Calculated elastic constant C33, Poisson's ratio and elastic constant C44 for crystals of three elements

Below are elastic constant C33, Poisson's ratio and elastic constant C44 for 11 crystals of three elements. All numbers come from SevenNet-0 calculations run in SevenNet 0.13.0.

```
crystal   structure  C33 (GPa)  Poisson's ratio  C44 (GPa)
CoRuSn8       I-4c2         83             0.40         10
Ba2Pt3O8       R-3m        104             0.40         15
Co2CuAg         R3m        163             0.37         22
Nb4WMo5      P4/mmm        276             0.44         25
AlGa2P3       I-4m2        102             0.33         35
TiCo2Ag       P-6m2        232             0.38         40
ZnCdO2        P-4m2        138             0.39         41
Zr2Hf2O      P4/mmm        261             0.34         57
TaSiC2        P-4m2        210             0.35         58
Zr2SeN         R-3m        302             0.32         62
YSc4N5         R-3m        336             0.27        101
```

Between YSc4N5 (0.27) and Nb4WMo5 (0.44) lies the whole spread of Poisson's ratio in this table. A higher Poisson's ratio tends to come with a lower elastic constant C44 in this set.

ZnCdO2 and Co2CuAg go against this: ZnCdO2 has the higher Poisson's ratio (0.39 against 0.37), yet its elastic constant C44 is higher, 41 GPa against 22 GPa. Compare TaSiC2 with AlGa2P3 as well. The Poisson's ratio of TaSiC2 is higher (0.35 vs 0.33), while the elastic constant C44 of TaSiC2 is higher (58 GPa vs 35 GPa).